### Computed lattice parameter a and Fermi velocity of crystals of the CsCl type

Calculations with r2SCAN+rVV10 in VASP supply the lattice parameter a and Fermi velocity of 13 crystals of the CsCl type, and the table collects the results.

```
crystal,a (Å),mean Fermi velocity (×10⁵ m/s)
SiSn,3.47,14.3
YCl,3.44,8.9
HfPb,3.58,3.4
TiCo,2.98,4.1
CoPt,3.01,4.6
LaZn,3.73,4.1
YAg,3.61,6.1
LaIn,3.94,4.2
ScNi,3.14,6.5
LiMg,3.42,9.6
LaCu,3.63,5.7
ScPt,3.28,7.7
TiCu,3.06,4.0
```

LaIn stands out with a lattice parameter a of 3.94 Å, the largest in the table, while the lattice parameter a of TiCo, at 2.98 Å, is the smallest. In this table, the Fermi velocity and the lattice parameter a show no clear relation to each other. If we separate out the 3 crystals that contain lanthanum, their mean lattice parameter a is 3.77 Å, while the others average 3.30 Å.